Defect formation energy and outward shift of the neighbours in point defects in crystals that contain platinum, calculated values

The table lists 11 point defects in crystals that contain platinum. For each crystal it gives the defect formation energy and outward shift of the neighbours. All values were calculated with PET-OMat-S in UPET 0.3.1.

```
crystal	crystal structure	defect	defect formation energy (eV)	mean outward shift of neighbours (Å)
PtP2	Pa-3	Pt vacancy, cell of 23 atoms	5.80	0.0
Zr2NiPtSn2	R3m	Sn vacancy (10-fold site), cell of 23 atoms	4.21	0.0
ZrPtSi2	Pmma	Zr vacancy, cell of 31 atoms	3.16	-0.2
Pt2SiGe	Pmma	Ge-on-Pt antisite (next to 2 Ge and 4 Si), cell of 32 atoms	2.82	0.1
GaPt	P2_13	Pt-on-Ga antisite, cell of 32 atoms	2.53	0.1
MnPt3	Cu3Au type	Pt-on-Mn antisite, cell of 32 atoms	2.07	0.0
AlCuPt2	P4/mmm	Pt vacancy, cell of 31 atoms	1.97	-0.1
Al4Ni3Pt	P4/mmm	Al vacancy (13-fold site), cell of 31 atoms	1.81	0.0
PtSi	Pnma	Si-on-Pt antisite, cell of 32 atoms	1.42	0.0
Al8Cu3Pt	C222	Cu vacancy (site 2 of 3), cell of 35 atoms	0.76	-0.1
Cu3Pt	Cu3Au type	Cu-on-Pt antisite, cell of 32 atoms	-0.04	0.0
```

The Pt vacancy in PtP2 has the highest defect formation energy in the table, at 5.80 eV. The Cu-on-Pt antisite in Cu3Pt has the lowest, at -0.04 eV. No clear link between the outward shift of the neighbours and the defect formation energy appears in this table. Split the table by whether the crystals contain copper. The 3 that do have a mean defect formation energy of 0.90 eV. The rest have 2.98 eV.

The defect energies use the pure elements as the source and sink of atoms. The defects are neutral.